For 17 crystals of space group P1 we have calculated the bulk modulus and lattice parameter b with GFN1-xTB, using tblite 0.8.0, and the results are collected in the following table. The mean atomic mass in the table is not a result of the calculations. It follows directly from the formula.

```
crystal       bulk modulus (GPa)  mean atomic mass (u)  b (Å)
AlGa6InAs4P4                65.6                  61.5  8.059
Si3Ge5SnPb                  69.8                  77.3  7.189
AlGa4InAs3P3                65.9                  61.5  6.972
Al3Ga4As7                   60.9                  63.2  6.964
AlGa2As2P                   44.1                  57.9  6.943
Al2Ga4As5P                  60.3                  61.5  6.934
Al2Ga3InP6                  71.3                  47.0  6.915
Al5InAs2P4                  66.9                  43.6  6.884
Al3Ga3AsP5                  63.5                  43.3  6.855
TaW2MoS8                    59.1                  75.1  6.403
Si8GeSnC10                 195.2                  26.8  6.386
HfW3Se8                     42.0                 113.5  6.170
HfSi4PbN8                  151.6                  43.6  6.033
HfSi4GeN8                  173.5                  34.0  5.928
ZrSi4GeN8                  159.3                  27.7  5.895
Si10GeSnC8                 157.6                  28.4  5.761
NbWMoS6                     52.0                  62.8  5.582
```

The highest bulk modulus in the table belongs to Si8GeSnC10 (195.2 GPa), the lowest to HfW3Se8 (42.0 GPa). The bulk modulus tends to run against the mean atomic mass. Crystals whose mean atomic mass is higher mostly show a lower bulk modulus, though not in every case.

Si3Ge5SnPb is an exception: its mean atomic mass is higher than that of AlGa2As2P (77.3 u against 57.9 u), yet its bulk modulus is higher, 69.8 GPa against 44.1 GPa. A similar mean atomic mass does not mean a similar bulk modulus, as Al3Ga3AsP5 and HfSi4PbN8 show. Their mean atomic mass is 43.3 u and 43.6 u, their bulk modulus 63.5 GPa and 151.6 GPa. Taking the 6 crystals that contain silicon on their own, we find a mean bulk modulus of 151.2 GPa. For the remaining crystals the mean is 59.2 GPa.